Given below: electron affinity, band gap and ionisation energy of 8 films with (11-20) faces. All values were calculated with r2SCAN, using the unnamed plane-wave code. The crystal structures were relaxed beforehand with PBE.

```
crystal            crystal structure             film  electron affinity (eV)  band gap (eV)  ionisation energy (eV)
Cs4PBr(11-20)                   R-3m           15.6 Å                     1.6           0.19                   1.778
Ge3Sn(11-20)                     R3m  4.2 Å, H-capped                     3.3           1.82                   5.119
GeSn(11-20)                     R-3m  6.6 Å, H-capped                     3.9           0.97                   4.854
GeSn2Te2Se(11-20)               P3m1            8.7 Å                     4.0           0.90                   4.892
GaAlSb2(11-20)                   R3m           11.0 Å                     4.1           0.82                   4.903
GaInAs2(11-20)                   R3m            6.3 Å                     4.5           0.67                   5.197
GaInAsN(11-20)                   R3m            5.6 Å                     4.6           0.30                   4.895
HgSnCO(11-20)                    R3m           10.9 Å                     4.9           0.55                   5.484
```

Ionisation energy and electron affinity mostly rise together: a higher ionisation energy usually means a larger electron affinity. An exception: the ionisation energy of Ge3Sn(11-20) is higher than that of GeSn2Te2Se(11-20) (5.119 eV against 4.892 eV), but its electron affinity is smaller (3.3 eV against 4.0 eV). The highest ionisation energy belongs to HgSnCO(11-20), at 5.484 eV. The lowest belongs to Cs4PBr(11-20), at 1.778 eV.